**Computed band gaps for crystals that contain oxygen**

For 7 crystals that contain oxygen, the table reports the band gaps as calculated with G0W0@PBE in VASP. The calculations use crystal structures relaxed beforehand with another method, PBE. Unlike the other columns, the mean atomic mass follows directly from the formula, not from the calculations.

```
crystal	structure	mean atomic mass (u)	band gap (eV)
ZnCO3	R-3c	25.08	5.953
TiO2	Fd-3m	26.62	5.454
Li2NbBiO6	R3	41.18	2.379
Y2TaNbO8	P1	48.30	4.294
LaScTa2O8	P2	56.15	5.693
WO3	P6/mmm	57.96	1.059
LaOF	half-Heusler	57.97	7.470
```

The table reveals no clear link between the band gap and the mean atomic mass. No crystal here exceeds LaOF in band gap (7.470 eV), and none falls below WO3 (1.059 eV).